**Bulk modulus and density of crystals that contain nitrogen from calculation**

Here you find 12 crystals that contain nitrogen with their bulk modulus and density, each calculated with MACE-MPA-0+D3(BJ) in MACE.

| crystal | bulk modulus (GPa) | density (g/cm³) |
|---|---|---|
| B6PN5 (P-6m2) | 155.55 | 2.351 |
| Si3GeN4O2 (P1) | 98.07 | 3.292 |
| ScAlB2N4 (P-42m) | 238.84 | 3.542 |
| ZrBrN (Pmmn) | 45.37 | 4.851 |
| Sc3GaN4 (Cmmm) | 219.10 | 5.020 |
| Y5GaN6 (P-6m2) | 116.96 | 5.146 |
| Ba5CaSb2N2 (I4/mmm) | 35.41 | 5.388 |
| YAl2Ga4InN8 (Cm) | 160.03 | 5.476 |
| Y2AlGa2InN6 (P1) | 145.73 | 5.495 |
| Ga5BN6 (R3) | 176.44 | 5.996 |
| B6Sb5N (P31m) | 114.84 | 6.056 |
| La4N2O3 (Pnnm) | 90.11 | 6.809 |

The bulk modulus is highest for ScAlB2N4, at 238.84 GPa, and lowest for Ba5CaSb2N2, at 35.41 GPa. This set of crystals shows no clear link between density and bulk modulus.